# A table of boron-doped crystals that contain oxygen with distance to the site's neighbours and substitution energy

We ran PBE in VASP 6.6.1 on 12 boron-doped crystals that contain oxygen. What came out is the distance to the site's neighbours and substitution energy you see in the table.

| crystal | crystal structure | defect | mean distance to neighbours (Å) | substitution energy (eV) |
|---|---|---|---|---|
| NaYC2O6 | C2 | B-doped, cell of 30 atoms | 1.372 | −0.610 |
| ZnGeO3 | R-3 | B-doped, cell of 40 atoms | 1.416 | 0.529 |
| ZnBeO2 | P3m1 | B-doped, cell of 36 atoms | 1.547 | 2.780 |
| Si2N2O | Cmc2_1 | B-doped, cell of 30 atoms | 1.563 | 2.989 |
| Li2Si2O5 | Ccc2 | B-doped, cell of 36 atoms | 1.482 | 3.635 |
| Zn2SiO4 | I-42d | B-doped, cell of 28 atoms | 1.493 | 3.635 |
| SiO2 | C2 | B-doped, cell of 24 atoms | 1.475 | 3.977 |
| ZrHfSi2O8 | I-4 | B-doped, cell of 24 atoms | 1.524 | 4.050 |
| HfSiO4 | F-43m | B-doped, cell of 24 atoms | 1.469 | 4.144 |
| Si3GeO8 | Cmmm | B-doped, cell of 24 atoms | 1.957 | 4.376 |
| MgSiO3 | Imm2 | B-doped, cell of 30 atoms | 1.836 | 4.944 |
| Mg6SnPbO2 | Fm-3m | B-doped, cell of 30 atoms | 2.292 | 6.189 |

Put the substitution energy next to the distance to the site's neighbours. Mostly, when one goes up, so does the other. But look at B-doped HfSiO4 and B-doped ZnBeO2. B-doped HfSiO4 has the higher substitution energy, 4.144 eV against 2.780 eV. Yet its distance to the site's neighbours is smaller: 1.469 Å against 1.547 Å. These are neutral defects. Any atom added or removed comes from or goes to the pure element.